Below are 8 crystals that contain tungsten. For each one, the table shows the density of states near the Fermi level and formation energy that come out of our PBEsol calculations in GPAW 26.7.0.

```
crystal           DOS within 0.2 eV of the Fermi level (states/eV per atom)  formation energy (eV/atom)
Cd2RhW (Heusler)                                                       1.91                        0.67
PtW2 (fluorite)                                                        1.15                        0.93
TiWC2 (Pmm2)                                                           0.84                       −0.14
WTeS6 (P4/mmm)                                                         0.70                        0.42
WSe3 (Imma)                                                            0.54                       −0.08
W4Mo (C2/m)                                                            0.49                        0.00
VW3 (Cmmm)                                                             0.48                       −0.05
Ti2W3CN4 (P3m1)                                                        0.40                       −0.93
```

Of all these crystals, Ti2W3CN4 shows the lowest density of states near the Fermi level at 0.40 states/eV per atom, while Cd2RhW reaches 1.91 states/eV per atom, the highest density of states near the Fermi level here. When the formation energy goes up, the density of states near the Fermi level mostly goes up with it. W4Mo breaks this: its formation energy is 0.00 eV/atom against −0.14 eV/atom for TiWC2, so it has the higher formation energy, yet its density of states near the Fermi level of 0.49 states/eV per atom is lower than the 0.84 states/eV per atom of TiWC2.